### Calculated mean nearest-neighbour distance, band gap and density of crystals of space group I-4 that contain arsenic

This table summarizes mean nearest-neighbour distance, band gap and density of 11 crystals of space group I-4 that contain arsenic, as computed at the PBE level with VASP. Unlike the other columns, the mean atomic mass comes from the formula alone.

| crystal | mean nearest-neighbour distance (Å) | mean atomic mass (u) | band gap (eV) | density (g/cm³) |
|---|---|---|---|---|
| MgSi2GeAs4 | 2.4620 | 56.60 | 0.000 | 3.87 |
| VZn2InAs4 | 2.4462 | 74.53 | 0.000 | 5.07 |
| Al4As3PO16 | 1.6789 | 25.82 | 4.348 | 2.56 |
| VInCd2As4 | 2.4918 | 86.28 | 0.000 | 5.26 |
| In5AsP4 | 2.5895 | 77.29 | 0.237 | 4.75 |
| Be2SiGeAs4 | 2.3046 | 52.30 | 0.576 | 4.38 |
| Ga5Sb4As | 2.5972 | 91.06 | 0.000 | 5.28 |
| Al5AsP4 | 2.3929 | 33.37 | 1.582 | 2.59 |
| ZnCdGe2As4 | 2.5090 | 77.84 | 0.000 | 5.17 |
| Ga5AsP4 | 2.3926 | 54.74 | 1.290 | 4.25 |
| VBi2AsO8 | 1.8557 | 55.98 | 2.420 | 7.08 |

Where the band gap is larger, the mean atomic mass is usually lower. An exception is In5AsP4, whose band gap of 0.237 eV exceeds that of MgSi2GeAs4 (0.000 eV), yet whose mean atomic mass (77.29 u) is higher than that of MgSi2GeAs4 (56.60 u). The trend is also broken by VBi2AsO8, whose band gap (2.420 eV) is larger than that of Be2SiGeAs4 (0.576 eV) but whose mean atomic mass (55.98 u) is higher than the 52.30 u found for Be2SiGeAs4. Among the 4 crystals that contain phosphorus, the mean band gap is 1.864 eV. For all others it is 0.428 eV.

With PBE, calculated band gaps tend to fall below measured values.